# Films with (010) faces that contain germanium: mean nearest-neighbour distance, density of states near the Fermi level and surface energy

We ran PBEsol calculations in the unnamed plane-wave code for 9 films with (010) faces that contain germanium. The table shows the resulting mean nearest-neighbour distance, density of states near the Fermi level and surface energy.

```
crystal          crystal structure    film  mean nearest-neighbour distance (Å)  DOS within 0.2 eV of the Fermi level (states/eV per atom)  surface energy (J/m²)
ScZrGa2Ge2(010)               Amm2   7.7 Å                                 2.73                                                       0.52                   1.36
Co4SiGe3(010)                   Cm   3.6 Å                                 2.26                                                       0.88                   1.87
NiPtGe(010)                   Pmmn  11.0 Å                                 2.37                                                       0.61                   1.76
PdPtGe2(010)                Pmn2_1  11.4 Å                                 2.49                                                       0.32                   1.54
NiPt5SiGe3(010)               Amm2   6.9 Å                                 2.40                                                       0.46                   1.37
W2MoSi5Ge(010)                  Cm   4.5 Å                                 2.50                                                       0.53                   2.32
Cu2GeS3(010)                  Imm2  11.0 Å                                 2.20                                                       0.08                   0.39
TiSiGe(010)                   Fdd2   4.3 Å                                 2.48                                                       0.77                   1.78
Si4Ge3SnC2(010)                 Cm   5.5 Å                                 2.05                                                       0.37                   1.24
```

Across the table, the density of states near the Fermi level ranges from 0.08 states/eV per atom for Cu2GeS3(010) to 0.88 states/eV per atom for Co4SiGe3(010). In most cases, the crystal with the higher density of states near the Fermi level also has the higher surface energy. ScZrGa2Ge2(010) and PdPtGe2(010) break the trend. With 0.52 states/eV per atom, the density of states near the Fermi level of ScZrGa2Ge2(010) is higher than the 0.32 states/eV per atom of PdPtGe2(010). The surface energy of ScZrGa2Ge2(010) is lower, though: 1.36 J/m² against 1.54 J/m². The 5 crystals that contain silicon have a mean density of states near the Fermi level of 0.60 states/eV per atom. For the others, the mean is 0.38 states/eV per atom. With 0.52 states/eV per atom and 0.53 states/eV per atom, ScZrGa2Ge2(010) and W2MoSi5Ge(010) are nearly equal in density of states near the Fermi level. Their surface energy is not: 1.36 J/m² versus 2.32 J/m².